### Crystals with the half-Heusler structure and their longitudinal speed of sound, minimum optical phonon frequency and lattice parameter a

The longitudinal speed of sound, minimum optical phonon frequency and lattice parameter a shown here for 13 crystals with the half-Heusler structure were obtained by calculation, with MACE-MPA-0 as the method and MACE as the program.

```
crystal  longitudinal speed of sound (km/s)  min. optical phonon at Γ (cm⁻¹)  a (Å)
RuMoSi                                 6.59                           250.87  5.838
TiNiSi                                 6.77                           235.90  5.575
HfRuSi                                 4.75                           130.33  6.029
ScAlAu                                 3.71                           158.91  6.339
MgAlAu                                 3.79                           175.58  6.239
NiMoSi                                 6.13                           173.41  5.593
NbRuSi                                 7.17                           233.84  5.971
LiTbBi                                 2.77                            99.83  6.649
PdMoSi                                 5.59                           218.28  5.817
ZnAlAu                                 3.57                           144.97  6.078
CePdSn                                 3.90                            93.01  6.771
VCoSi                                  7.21                           237.68  5.471
PtMoSi                                 4.77                           218.46  5.875
```

On the whole, crystals with a higher minimum optical phonon frequency also have a higher longitudinal speed of sound, though the pattern is not without exceptions. One exception is ZnAlAu compared with CePdSn. Although the minimum optical phonon frequency of ZnAlAu is higher, at 144.97 cm⁻¹ against 93.01 cm⁻¹, its longitudinal speed of sound of 3.57 km/s is lower than the 3.90 km/s of CePdSn. Grouping by whether they contain silicon, we find a mean minimum optical phonon frequency of 212.35 cm⁻¹ for the 8 that do and 134.46 cm⁻¹ for those that do not. If we change only one element and move it down its group, the minimum optical phonon frequency rises at each step: NiMoSi 173.41 cm⁻¹, PdMoSi 218.28 cm⁻¹, PtMoSi 218.46 cm⁻¹.